# The basal-plane Drude plasma energy and mean nearest-neighbour distance of crystals that contain molybdenum

For a first look at crystals that contain molybdenum, the table shows the basal-plane Drude plasma energy and mean nearest-neighbour distance of 8 of them, as calculated with PBEsol in VASP. The mean atomic mass in the table is not a result of the calculations. It follows directly from the chemical formula.

| crystal | basal-plane Drude plasma energy (eV) | mean atomic mass (u) | mean nearest-neighbour distance (Å) |
|---|---|---|---|
| TiMoN2 (R3m) | 2.5 | 42.96 | 1.946 |
| MoSi2 (I4/mmm) | 2.2 | 50.71 | 2.587 |
| Zr2MoC2N (P3m1) | 3.6 | 52.74 | 2.236 |
| NbCrMo2C2 (P3m1) | 4.6 | 60.14 | 2.067 |
| NbMo3 (R-3m) | 7.5 | 95.19 | 2.736 |
| AlWMo (I4mm) | 4.4 | 102.26 | 2.673 |
| IrMo (P-3m1) | 7.1 | 144.09 | 2.666 |
| W3Mo2 (I4/mmm) | 7.9 | 148.68 | 2.722 |

There is a tendency here: a higher basal-plane Drude plasma energy usually goes along with a higher mean atomic mass. TiMoN2 and MoSi2 go against this. With 2.5 eV, TiMoN2 has the higher basal-plane Drude plasma energy (for MoSi2 it is 2.2 eV), but the mean atomic mass of TiMoN2, 42.96 u, is lower than that of MoSi2, 50.71 u. The highest basal-plane Drude plasma energy belongs to W3Mo2 (7.9 eV), and the lowest to MoSi2 (2.2 eV).